## Elastic constant C13, elastic constant C33 and mean nearest-neighbour distance for crystals that contain lithium

The values in the table are not measured but calculated: elastic constant C13, elastic constant C33 and mean nearest-neighbour distance for 12 crystals that contain lithium, obtained with PET-OMAD-S in UPET.

```json
[
  {"crystal": "LiPdClO6", "structure": "P312", "C13 (GPa)": 15.8, "C33 (GPa)": 68.83, "mean nearest-neighbour distance (Å)": 1.7837},
  {"crystal": "Li2WGeO6", "structure": "R-3", "C13 (GPa)": 127.2, "C33 (GPa)": 301.55, "mean nearest-neighbour distance (Å)": 1.9062},
  {"crystal": "Li2TaAsO6", "structure": "P4/m", "C13 (GPa)": 61.6, "C33 (GPa)": 460.48, "mean nearest-neighbour distance (Å)": 1.9603},
  {"crystal": "Li2PdH4", "structure": "I4/mmm", "C13 (GPa)": 9.7, "C33 (GPa)": 70.41, "mean nearest-neighbour distance (Å)": 1.7968},
  {"crystal": "LiHF2", "structure": "R-3m", "C13 (GPa)": 30.0, "C33 (GPa)": 205.38, "mean nearest-neighbour distance (Å)": 1.3617},
  {"crystal": "Li7NbO6", "structure": "R3", "C13 (GPa)": 61.8, "C33 (GPa)": 173.46, "mean nearest-neighbour distance (Å)": 1.9191},
  {"crystal": "Li2Ga2InAs", "structure": "P3m1", "C13 (GPa)": 27.9, "C33 (GPa)": 69.56, "mean nearest-neighbour distance (Å)": 2.7015},
  {"crystal": "LiAgSe", "structure": "P4/mmm", "C13 (GPa)": 11.2, "C33 (GPa)": 207.24, "mean nearest-neighbour distance (Å)": 2.5098},
  {"crystal": "LiCdSn", "structure": "P6_3/mmc", "C13 (GPa)": 27.0, "C33 (GPa)": 83.85, "mean nearest-neighbour distance (Å)": 2.9335},
  {"crystal": "Li2TaSbO6", "structure": "P4/m", "C13 (GPa)": 52.0, "C33 (GPa)": 453.94, "mean nearest-neighbour distance (Å)": 2.0476},
  {"crystal": "Li2ZrMoO6", "structure": "R3", "C13 (GPa)": 63.0, "C33 (GPa)": 209.85, "mean nearest-neighbour distance (Å)": 1.9335},
  {"crystal": "LiGaS2", "structure": "P-3m1", "C13 (GPa)": 19.6, "C33 (GPa)": 137.54, "mean nearest-neighbour distance (Å)": 2.4943}
]
```

Of the crystals in the table, LiCdSn has the largest mean nearest-neighbour distance, 2.9335 Å, and LiHF2 the smallest, 1.3617 Å. Knowing the mean nearest-neighbour distance of a crystal here tells us little about its elastic constant C13. Li2WGeO6 and Li7NbO6 have nearly the same mean nearest-neighbour distance (1.9062 Å and 1.9191 Å), but clearly different elastic constants C13 (127.2 GPa and 61.8 GPa).